The density and mean nearest-neighbour distance in this table rest on calculations with PBEsol in GPAW 26.7.0 and cover 10 crystals with the Heusler structure. The formula of each crystal fixes its mean atomic mass, so this column is not a calculated result.

```
crystal  density (g/cm³)  mean nearest-neighbour distance (Å)  mean atomic mass (u)
Ca2LiAl            1.771                                 3.26                  28.5
Na2LiSb            3.028                                 3.15                  43.7
LiAg2As            7.585                                 2.77                  74.4
ScRuGe2            7.820                                 2.72                  72.8
LuInCu2           10.318                                 2.79                 104.2
TaGaNi2           11.805                                 2.56                  92.0
GaCu2Ir           12.565                                 2.56                  97.3
LiZrPt2           12.678                                 2.75                 122.1
Ni2AuBi           14.049                                 2.72                 130.8
TaAlOs2           16.647                                 2.67                 147.1
```

As a rule, the mean nearest-neighbour distance is smaller where the density is higher, with some exceptions. Ni2AuBi runs against this trend. Its density is higher than that of TaGaNi2 (14.049 g/cm³ against 11.805 g/cm³), yet its mean nearest-neighbour distance is larger (2.72 Å against 2.56 Å).